# Calculated density of states near the Fermi level, formation energy and volume per atom for crystals that contain rhenium

Collected here are 10 crystals that contain rhenium together with their density of states near the Fermi level, formation energy and volume per atom, as calculated in SIESTA 5.4.2 with PBEsol. The mean atomic mass needs no calculation of the crystal, since it follows from the formula alone.

```
crystal    structure  DOS within 0.2 eV of the Fermi level (states/eV per atom)  formation energy (eV/atom)  mean atomic mass (u)  volume per atom (Å³)
Zn2AuRe       P4/mmm                                                      0.573                      0.0473                128.49                 14.44
Re3Si          Pm-3n                                                      0.927                      0.2241                146.68                 14.19
VRe        CsCl type                                                      0.473                     -0.3591                118.58                 13.68
PdReAs         P-62m                                                      0.782                      0.3304                122.52                 14.69
Cd2ReC2         Imm2                                                      0.385                      1.0950                 87.01                 18.50
TaRe2WP4        Amm2                                                      0.494                     -0.4607                107.64                 14.38
GaPt2Re      Heusler                                                      1.148                      0.1769                161.52                 15.07
AgRe2           Fmmm                                                      0.630                      0.4677                160.10                 15.56
ReW3            Immm                                                      0.639                      0.0394                184.43                 15.48
Sr2ZnReO6      Fm-3m                                                      0.430                     -2.3915                 52.28                 12.37
```

The formation energy and the volume per atom largely go together: a higher formation energy usually comes with a larger volume per atom. Not every pair fits, however. Compared with ReW3, Re3Si has the higher formation energy, 0.2241 eV/atom against 0.0394 eV/atom, and still its volume per atom of 14.19 Å³ is smaller than the 15.48 Å³ of ReW3. At 18.50 Å³, the volume per atom of Cd2ReC2 is the largest in the table. At the other end stands Sr2ZnReO6, whose volume per atom of 12.37 Å³ is the smallest.